We calculated the density of states near the Fermi level, maximum shift of a host atom, defect formation energy and outward shift of the neighbours of 8 point defects in crystals that contain nickel with r2SCAN+rVV10, using the unnamed plane-wave code, and list them in the table.

| crystal | crystal structure | defect | DOS within 0.4 eV of the Fermi level (states/eV per atom) | max. shift of a host atom (Å) | defect formation energy (eV) | mean outward shift of neighbours (Å) |
|---|---|---|---|---|---|---|
| SrNi2Ge | P6_3/mmc | Ni-on-Ge antisite, cell of 32 atoms | 0.604 | 0.0 | 1.76 | 0.0 |
| CaNi3O4 | Pm-3n | O vacancy, cell of 31 atoms | 0.372 | 0.0 | 4.65 | 0.0 |
| SrGa2NiPt | P4/nmm | Ni-on-Ga antisite (4-fold site), cell of 30 atoms | 0.522 | 0.1 | 1.42 | 0.0 |
| Co5NiS8 | F-43m | Co vacancy (6-fold site), cell of 27 atoms | 0.565 | 0.1 | 2.60 | 0.1 |
| TiAl2NiCu4 | Pmmm | Ni-on-Ti antisite, cell of 32 atoms | 0.505 | 0.2 | 0.20 | 0.0 |
| NiPtSi2 | Pmc2_1 | Ni vacancy, cell of 31 atoms | 0.251 | 0.2 | 1.91 | -0.1 |
| Ni4CuAuSn2 | R-3m | Ni vacancy (next to 1 Au, 3 Cu, 6 Ni and 4 Sn), cell of 31 atoms | 0.487 | 0.3 | -0.01 | 0.0 |
| ThNi2 | cubic Laves | Th vacancy, cell of 23 atoms | 0.703 | 0.6 | -1.21 | -0.1 |

Among these crystals, the Th vacancy in ThNi2 has the lowest defect formation energy, -1.21 eV, and the O vacancy in CaNi3O4 the highest, 4.65 eV. Crystals with a higher defect formation energy tend to have a smaller maximum shift of a host atom. Not every pair fits, however. Compared with the Ni-on-Ge antisite in SrNi2Ge, the Co vacancy in Co5NiS8 has the higher defect formation energy, 2.60 eV against 1.76 eV, and still its maximum shift of a host atom of 0.1 Å is larger than the 0.0 Å of the Ni-on-Ge antisite in SrNi2Ge. The comparison of the Ni vacancy in NiPtSi2 and the Ni-on-Ga antisite in SrGa2NiPt gives one more exception, because the Ni vacancy in NiPtSi2 has the higher defect formation energy (1.91 eV against 1.42 eV) and still a maximum shift of a host atom that is larger, namely 0.2 Å for the Ni vacancy in NiPtSi2 compared with 0.1 Å for the Ni-on-Ga antisite in SrGa2NiPt. The defects are neutral, and their energies refer to atoms exchanged with the pure elements.